All values below come from PBE+D3(BJ) calculations in VASP and give the mean nearest-neighbour distance and formation energy of 19 crystals of space group C2/m that contain sulfur.

| crystal | mean nearest-neighbour distance (Å) | formation energy (eV/atom) |
|---|---|---|
| NiPS3 | 2.12 | −0.3395 |
| NbS2Cl2 | 2.32 | −1.1590 |
| VSnS4 | 2.41 | −0.6364 |
| HfPt2S6 | 2.41 | −0.8219 |
| NbPtS4 | 2.43 | −0.6411 |
| NbWSeS3 | 2.44 | −0.9543 |
| TiPtSe2S2 | 2.45 | −0.7572 |
| GeSeS | 2.45 | −0.2392 |
| Ti2Sn3S10 | 2.47 | −0.8457 |
| TaWSe2S2 | 2.48 | −0.7185 |
| HfPtSe2S2 | 2.49 | −0.8965 |
| ZrPtSe2S2 | 2.49 | −0.8789 |
| Nb2SnS6 | 2.50 | −0.8568 |
| Zr4Hf3SnS16 | 2.54 | −1.5083 |
| Zr4HfSn3S16 | 2.55 | −1.1830 |
| VSn2Se4S2 | 2.55 | −0.4537 |
| BiSeS | 2.55 | −0.3651 |
| In4Se3S | 2.62 | −0.5001 |
| Bi2Sb2Te5S | 3.01 | −0.2002 |

- Of all entries, NiPS3 shows the smallest mean nearest-neighbour distance, 2.12 Å, and Bi2Sb2Te5S the largest mean nearest-neighbour distance, 3.01 Å.
- The mean nearest-neighbour distance and the formation energy show no clear relation here.
- With almost equal mean nearest-neighbour distances (2.54 Å and 2.55 Å), Zr4Hf3SnS16 and BiSeS still differ clearly in formation energy: −1.5083 eV/atom against −0.3651 eV/atom.